Summary of minimum direct gap and effective electron mass for crystals that contain oxygen

This memo covers 9 crystals that contain oxygen. Their minimum direct gap and effective electron mass were calculated with CP2K using LDA, and the results are tabulated below. Structural relaxation was carried out separately, with PBEsol, prior to these calculations. Mean atomic masses are taken from the formulae rather than from the calculations.

```json
[
  {"crystal": "Na2SeO3 (P321)", "minimum direct gap (eV)": 4.20, "electron mass (mₑ)": 1.148, "mean atomic mass (u)": 29},
  {"crystal": "LaYGa2O6 (P4/mmm)", "minimum direct gap (eV)": 3.40, "electron mass (mₑ)": 0.456, "mean atomic mass (u)": 46},
  {"crystal": "Ga2O3 (R-3c)", "minimum direct gap (eV)": 2.84, "electron mass (mₑ)": 0.225, "mean atomic mass (u)": 37},
  {"crystal": "Si3N2O3 (Cmc2_1)", "minimum direct gap (eV)": 2.94, "electron mass (mₑ)": 0.573, "mean atomic mass (u)": 20},
  {"crystal": "ScInO3 (R3c)", "minimum direct gap (eV)": 2.75, "electron mass (mₑ)": 0.397, "mean atomic mass (u)": 42},
  {"crystal": "RbYSn2O6 (I-42m)", "minimum direct gap (eV)": 1.19, "electron mass (mₑ)": 0.291, "mean atomic mass (u)": 51},
  {"crystal": "ZrSi2O6 (C222)", "minimum direct gap (eV)": 5.15, "electron mass (mₑ)": 0.596, "mean atomic mass (u)": 27},
  {"crystal": "Mg2SiGeO6 (R3)", "minimum direct gap (eV)": 4.67, "electron mass (mₑ)": 0.392, "mean atomic mass (u)": 25},
  {"crystal": "GeSn3O8 (C2/m)", "minimum direct gap (eV)": 0.66, "electron mass (mₑ)": 0.160, "mean atomic mass (u)": 46}
]
```

Crystals whose effective electron mass is larger mostly show a larger minimum direct gap as well. Compare Si3N2O3 with Mg2SiGeO6: effective electron mass 0.573 mₑ against 0.392 mₑ, minimum direct gap 2.94 eV against 4.67 eV. Here the larger effective electron mass comes with a smaller minimum direct gap, contrary to the tendency.

Whether each of these crystals can actually be prepared is not shown by such calculations, and some of them are purely hypothetical.